**Data for crystals of space group P-3m1 that contain sulfur: formation energy, elastic constant C12, Young's modulus and elastic constant C13**

The table below lists the formation energy, elastic constant C12, Young's modulus and elastic constant C13 of 7 crystals of space group P-3m1 that contain sulfur, as calculated with rVV10 in the unnamed code.

```json
[
  {"crystal": "NbPt3S8", "formation energy (eV/atom)": -0.544, "C12 (GPa)": 59.4, "Young's modulus (GPa)": 59, "C13 (GPa)": 27},
  {"crystal": "V2Pd3S8", "formation energy (eV/atom)": -0.676, "C12 (GPa)": 14.9, "Young's modulus (GPa)": 22, "C13 (GPa)": 15},
  {"crystal": "ZrPt3S8", "formation energy (eV/atom)": -0.704, "C12 (GPa)": 44.8, "Young's modulus (GPa)": 61, "C13 (GPa)": 25},
  {"crystal": "ZrSn3S8", "formation energy (eV/atom)": -0.799, "C12 (GPa)": 31.9, "Young's modulus (GPa)": 54, "C13 (GPa)": 15},
  {"crystal": "Sc2Ge2Se3S2", "formation energy (eV/atom)": -1.099, "C12 (GPa)": 29.1, "Young's modulus (GPa)": 61, "C13 (GPa)": 22},
  {"crystal": "TaNb3S8", "formation energy (eV/atom)": -1.147, "C12 (GPa)": 33.4, "Young's modulus (GPa)": 73, "C13 (GPa)": 15},
  {"crystal": "Hf3MoS8", "formation energy (eV/atom)": -1.403, "C12 (GPa)": 28.8, "Young's modulus (GPa)": 68, "C13 (GPa)": 12}
]
```

Of the crystals listed, NbPt3S8 has the highest formation energy, at -0.544 eV/atom, and Hf3MoS8 the lowest, at -1.403 eV/atom. As a rule, the crystals with the higher Young's modulus are those with the lower formation energy. An exception is found in NbPt3S8 and V2Pd3S8: NbPt3S8 has the higher Young's modulus of the two (59 GPa against 22 GPa), yet its formation energy is higher than that of V2Pd3S8 (-0.544 eV/atom against -0.676 eV/atom).